We calculated the volume per atom, formation energy and minimum direct gap of 8 crystals of space group Pm with vdW-DF-cx, using SIESTA, and collect the values below. The mean atomic mass column is computed from the chemical formula alone.

```
crystal,volume per atom (Å³),formation energy (eV/atom),mean atomic mass (u),minimum direct gap (eV)
Ge4TeSe3,24.79,-0.2331,82,0.67
Ge4Se3S,22.52,-0.3581,70,0.91
Mg4CdHgAs4,21.98,-0.4405,71,0.22
NbAlBr2N2,17.40,-1.1741,51,1.88
K4ZnHgCl8,29.32,-1.8096,50,3.13
Rb4ZnHgCl8,31.19,-1.8472,64,3.12
Cs4ZnHgCl8,33.32,-1.9182,77,3.13
LiScNbAlO6,12.35,-3.0871,27,3.76
```

- No crystal in the table exceeds the minimum direct gap of LiScNbAlO6, and none falls below that of Mg4CdHgAs4.
- Crystals with a larger minimum direct gap mostly have a lower formation energy.
- An exception appears between Ge4TeSe3 (minimum direct gap 0.67 eV, formation energy -0.2331 eV/atom) and Mg4CdHgAs4 (minimum direct gap 0.22 eV, formation energy -0.4405 eV/atom). The minimum direct gap is larger for Ge4TeSe3, but its formation energy is higher.
- Along K4ZnHgCl8 3.13 eV, Rb4ZnHgCl8 3.12 eV, Cs4ZnHgCl8 3.13 eV, where a single element moves down its group, the minimum direct gap shows no steady trend.
- The 3 crystals that contain chlorine have a mean minimum direct gap of 3.13 eV, the others one of 1.49 eV.